### Calculated elastic constant C33, longitudinal speed of sound, volume per atom and maximum zone-centre phonon frequency without LO shift for crystals that contain samarium

The values in the table were obtained from MACE-MPA-0 calculations in MACE and cover the elastic constant C33, longitudinal speed of sound, volume per atom and maximum zone-centre phonon frequency without LO shift of 9 crystals that contain samarium.

| crystal | C33 (GPa) | longitudinal speed of sound (km/s) | volume per atom (Å³) | max. phonon at Γ, no LO shift (cm⁻¹) |
|---|---|---|---|---|
| LaSm (R-3m) | 66.2 | 2.85 | 35.448 | 68 |
| SmGd (NiAs type) | 79.1 | 3.05 | 33.147 | 76 |
| SmFeNiSn2 (I-4m2) | 105.8 | 3.40 | 20.569 | 197 |
| SmY (NiAs type) | 81.2 | 3.51 | 33.019 | 112 |
| SmGa2FeNi (I-4m2) | 94.5 | 3.69 | 17.345 | 220 |
| SmCuBiO4 (I4mm) | 89.0 | 4.43 | 13.983 | 460 |
| LaSmCuO4 (I4mm) | 190.8 | 5.39 | 13.989 | 482 |
| SmYCuO4 (I4mm) | 236.7 | 5.76 | 13.063 | 521 |
| SmTiSO2 (P4/mmm) | 199.8 | 6.08 | 14.842 | 419 |

The highest longitudinal speed of sound in the table was found for SmTiSO2 (6.08 km/s), the lowest longitudinal speed of sound for LaSm (2.85 km/s). On the whole, the longitudinal speed of sound was higher where the maximum zone-centre phonon frequency without LO shift was higher, although the tendency was not strict.

The tendency did not hold for LaSmCuO4 and SmTiSO2. Although the maximum zone-centre phonon frequency without LO shift of LaSmCuO4 was higher (482 cm⁻¹, compared with 419 cm⁻¹), its longitudinal speed of sound came out lower (5.39 km/s, compared with 6.08 km/s). Among the crystals in the table, 4 contain oxygen. Their mean longitudinal speed of sound came to 5.42 km/s, while the remaining crystals averaged 3.30 km/s.